**Computed band gap, ionisation energy and electron affinity: films that contain indium**

HSE06 calculations in VASP 6.6.1 give the band gap, ionisation energy and electron affinity shown below for 13 films that contain indium. These calculations use structures relaxed with r2SCAN.

| crystal | crystal structure | film | band gap (eV) | ionisation energy (eV) | electron affinity (eV) |
|---|---|---|---|---|---|
| In4CdP4Se(11-20) | R3m | 8.4 Å | 1.92 | 5.7 | 3.808 |
| GaInTeS2(010) | Imm2 | 15.0 Å | 2.70 | 5.7 | 3.027 |
| In2CuAsSe2(100) | I-4m2 | 4.2 Å | 1.43 | 5.4 | 3.980 |
| InSb(11-20) | wurtzite | 4.6 Å | 2.00 | 5.4 | 3.420 |
| In5Sb3As2(11-20) | R3m | 6.7 Å | 0.86 | 5.1 | 4.236 |
| AlIn2SbP2(010) | Imm2 | 8.6 Å | 1.25 | 5.0 | 3.757 |
| GaInSb2(11-20) | R3m | 6.8 Å | 0.65 | 5.0 | 4.336 |
| InCd2CuS4(100) | I-42m | 8.5 Å | 1.96 | 5.6 | 3.654 |
| Al2In2P3N(11-20) | P3m1 | 5.8 Å | 1.90 | 5.9 | 3.995 |
| AlIn2P2N(11-20) | P3m1 | 7.7 Å | 1.63 | 5.8 | 4.139 |
| In3As2P(100) | I-4m2 | 4.3 Å | 2.25 | 5.5 | 3.270 |
| In3SbP2(010) | Imm2 | 6.4 Å | 0.68 | 4.9 | 4.228 |
| Al2InSbAs2(100) | Imm2 | 8.4 Å | 1.53 | 5.4 | 3.824 |

A larger band gap mostly goes with a higher ionisation energy. This does not hold for InSb(11-20) and AlIn2P2N(11-20). Although InSb(11-20) has the larger band gap (2.00 eV against 1.63 eV), its ionisation energy of 5.4 eV is lower than the 5.8 eV of AlIn2P2N(11-20). For the 6 entries that contain antimony, the mean ionisation energy comes to 5.1 eV, compared with 5.7 eV for the rest.